Data on crystals of space group I4_1/amd: density, band gap and volume per atom

The density, band gap and volume per atom of the 11 crystals of space group I4_1/amd in the following table are calculated values, obtained with vdW-DF-cx as implemented in SIESTA.

| crystal | density (g/cm³) | band gap (eV) | volume per atom (Å³) |
|---|---|---|---|
| HfO2 | 8.3 | 4.37 | 13.987 |
| Sn | 7.1 | 0.00 | 27.946 |
| HfSiO4 | 6.9 | 5.26 | 10.816 |
| Ge | 6.2 | 0.00 | 19.346 |
| SnO2 | 5.9 | 1.06 | 14.248 |
| NaBiS2 | 5.2 | 0.79 | 23.685 |
| LaSi2 | 5.0 | 0.00 | 21.456 |
| ZrO2 | 4.8 | 3.83 | 14.333 |
| SiO2 | 3.8 | 5.74 | 8.785 |
| SrSi2 | 3.5 | 0.00 | 22.587 |
| Si | 3.0 | 0.00 | 15.525 |

- In general, a larger volume per atom goes along with a smaller band gap in this set.
- NaBiS2 and Ge go against this: NaBiS2 has the larger volume per atom of the two (23.685 Å³ against 19.346 Å³), yet its band gap is larger (0.79 eV against 0.00 eV).
- A mean band gap of 4.05 eV is found for the 5 crystals that contain oxygen, against 0.13 eV for all other entries.